**Data set on point defects in crystals that contain germanium: change in volume per atom and distance to the site's neighbours**

Calculated values of change in volume per atom and distance to the site's neighbours are given for 11 point defects in crystals that contain germanium. All calculations were carried out in GPAW at the PBE level.

\begin{tabular}{lrrrr}
\hline
crystal & crystal structure & defect & change in volume (\%) & mean distance to neighbours (Å) \\
\hline
GeTe & R3m & Bi-doped, cell of 32 atoms & -0.51 & 2.890 \\
SiGe7 & R3m & Al-doped, cell of 32 atoms & 0.54 & 2.480 \\
Ge2TeS & Pm & Li-doped, cell of 32 atoms & -4.16 & 2.449 \\
Si2GeC & P-4m2 & 6.25\% Ga & -0.46 & 2.140 \\
Ge & R-3m & 3.12\% Ga, +1.6\% biaxial strain in the (111) plane & 0.13 & 2.502 \\
SrGe2 & CdI2 type & Ca-doped, cell of 27 atoms & -0.95 & 3.158 \\
Ti3Pt3Si2Ge & P-6 & Hf-doped, cell of 27 atoms & 1.02 & 3.022 \\
Si3Ge2 & C2/m & 5.56\% B & -3.10 & 2.099 \\
SiGe5 & R3 & As-doped, cell of 24 atoms & 1.59 & 2.552 \\
Si7Ge3 & Imm2 & 14.3\% Ga & 2.36 & 2.461 \\
Si9Ge7 & P3m1 & 4.76\% As & 0.07 & 2.483 \\
\hline
\end{tabular}

For the crystals listed here, the change in volume per atom and the distance to the site's neighbours appear to be unrelated. For the subset of 7 crystals that contain silicon, the average distance to the site's neighbours amounts to 2.462 Å, whereas the other crystals average 2.750 Å.